This table lists the electronic permittivity, effective hole mass and effective electron mass of 7 crystals that contain zinc. We calculate all values with PBEsol in VASP.

| crystal | structure | electronic relative permittivity | hole mass (mₑ) | electron mass (mₑ) |
|---|---|---|---|---|
| Zn2CdS3 | I-4m2 | 6.2 | 0.331 | 0.1 |
| MgZnCd4S6 | P3m1 | 5.8 | 0.438 | 0.2 |
| MgZnGaAgS4 | I-4 | 6.0 | 0.555 | 0.2 |
| Mg2ZnCdS4 | P3m1 | 5.0 | 0.568 | 0.2 |
| SrZn2O3 | Immm | 4.6 | 1.006 | 0.3 |
| La2ZnO4 | I4/mmm | 5.2 | 0.673 | 0.6 |
| K3ZnH5 | I4/mcm | 3.1 | 1.589 | 0.6 |

- K3ZnH5 shows the lowest electronic permittivity (3.1), while Zn2CdS3 shows the highest (6.2).
- The electronic permittivity and the effective hole mass tend to move in opposite directions: a higher electronic permittivity usually comes with a smaller effective hole mass.
- Compare MgZnGaAgS4 with MgZnCd4S6: MgZnGaAgS4 has a higher electronic permittivity (6.0 against 5.8), and still its effective hole mass is larger (0.555 mₑ against 0.438 mₑ).
- The 4 crystals that contain sulfur have a mean electronic permittivity of 5.8. The others average 4.3.